## The volume per atom, maximum zone-centre phonon frequency without LO shift and Drude plasma energy of crystals that contain rhodium

This table gives calculated values of the volume per atom, maximum zone-centre phonon frequency without LO shift and Drude plasma energy for 6 crystals that contain rhodium, with every calculation done in the unnamed plane-wave code at the r2SCAN level.

| crystal | volume per atom (Å³) | max. phonon at Γ, no LO shift (cm⁻¹) | Drude plasma energy (eV) |
|---|---|---|---|
| RhSn (NiAs type) | 19.035 | 205.67 | 6.25 |
| Cu2PtRh (I4/mmm) | 13.118 | 250.54 | 5.23 |
| Al2RhRu (P4/mmm) | 13.211 | 353.21 | 5.98 |
| InRh (CsCl type) | 16.448 | 174.97 | 5.06 |
| PtRh (P-3m1) | 14.619 | 223.37 | 7.03 |
| CuRh (P-3m1) | 12.839 | 253.08 | 6.39 |

There is a tendency in the table for a larger volume per atom to go together with a lower maximum zone-centre phonon frequency without LO shift, even if not every crystal fits it. RhSn does not follow this trend, however: its volume per atom is larger than that of InRh (19.035 Å³ against 16.448 Å³), yet its maximum zone-centre phonon frequency without LO shift, 205.67 cm⁻¹, is higher than the 174.97 cm⁻¹ of InRh. A useful comparison is between Cu2PtRh and Al2RhRu: their volume per atom is very similar at 13.118 Å³ and 13.211 Å³, while their maximum zone-centre phonon frequency without LO shift is clearly different at 250.54 cm⁻¹ and 353.21 cm⁻¹. Of all the crystals in the table, RhSn has the largest volume per atom at 19.035 Å³, while CuRh has the smallest volume per atom at 12.839 Å³.